The table below lists the mean nearest-neighbour distance and density of 13 crystals that contain rhenium, calculated with optB88-vdW in CP2K. Only the mean atomic mass stands apart from the calculated values, because it is determined by the formula.

```
crystal     structure  mean nearest-neighbour distance (Å)  density (g/cm³)  mean atomic mass (u)
ReMoS4             Cm                                2.406            6.226                  68.4
ReWMo2S8         Imm2                                2.413            6.234                  68.2
ReSeS             R3m                                2.456            8.518                  99.1
TaReW2S8         P2/m                                2.437            7.359                  82.6
ReWMo2P4I4         Pm                                2.533            6.952                  99.5
TaReTe2S2        P3m1                                2.562            8.302                 114.4
ReMoS4           C2/m                                2.407            6.219                  68.4
ReMoSe4            Cm                                2.540            7.764                  99.7
Re4Te7S            Cm                                2.646            9.056                 139.2
ReTeS           F-43m                                2.521            8.629                 115.3
NbRe3Se3S5       P3m1                                2.476            7.314                  87.4
Hf3ReS8         P-6m2                                2.526            6.412                  81.5
Re2TeSe3         P3m1                                2.577            8.971                 122.8
```

The density ranges from 6.219 g/cm³ for ReMoS4 (C2/m) up to 9.056 g/cm³ for Re4Te7S. On the whole, crystals with a higher mean atomic mass also tend to have a higher density, although the trend is not without exceptions.

The tendency does not hold for ReWMo2P4I4 and TaReW2S8. With a higher mean atomic mass (99.5 u against 82.6 u), ReWMo2P4I4 still has a lower density (6.952 g/cm³ against 7.359 g/cm³). Although the atoms of ReWMo2P4I4 are heavier, it is the less dense of the two, because they take up more room: 23.8 Å³ per atom against 18.6 Å³ for TaReW2S8. Since density is the mean atomic mass divided by the volume per atom, this larger volume accounts for the result. For the 4 crystals that contain tellurium, the mean density is 8.739 g/cm³, and for all the others it is 7.000 g/cm³.